Mean nearest-neighbour distance and surface energy across films with (100) faces that contain selenium

The table lists mean nearest-neighbour distance and surface energy for 12 films with (100) faces that contain selenium. All values were calculated with PBEsol in the unnamed plane-wave code.

```
crystal,crystal structure,film,mean nearest-neighbour distance (Å),surface energy (J/m²)
ZrSe2(100),P2_1/c,6.4 Å,2.612,0.14
BeAg2SnSe4(100),I-4,5.9 Å,2.362,0.52
MgSn2Pb2Se5(100),Imm2,8.3 Å,2.721,0.35
Zn4TeSe2S(100),I-42m,8.5 Å,2.333,0.87
FeSe2(100),Pnnm,21.2 Å,2.296,1.79
Al2CuAsSe2(100),I-4m2,5.9 Å,2.395,0.65
CdSn4Se5(100),I4/m,18.6 Å,2.786,0.38
Sn2Pb3Te4Se(100),I4mm,6.7 Å,2.877,0.44
SnPb2Se3(100),Immm,10.7 Å,2.885,0.48
Bi2SeO2(100),I4/mmm,5.8 Å,2.388,0.85
IrSnSe(100),P2_1/c,11.8 Å,2.486,1.21
PbSe2(100),I4/mcm,12.8 Å,2.614,0.39
```

Where the mean nearest-neighbour distance is larger, the surface energy is mostly lower. One exception is SnPb2Se3(100). Its mean nearest-neighbour distance is larger than that of ZrSe2(100), 2.885 Å against 2.612 Å. Yet its surface energy is higher, 0.48 J/m² against 0.14 J/m². Compare also IrSnSe(100) and BeAg2SnSe4(100). IrSnSe(100) has the larger mean nearest-neighbour distance: 2.486 Å, while BeAg2SnSe4(100) has 2.362 Å. Its surface energy is nevertheless higher: 1.21 J/m², while BeAg2SnSe4(100) has 0.52 J/m². At the top for surface energy stands FeSe2(100), with 1.79 J/m². At the bottom stands ZrSe2(100), with 0.14 J/m².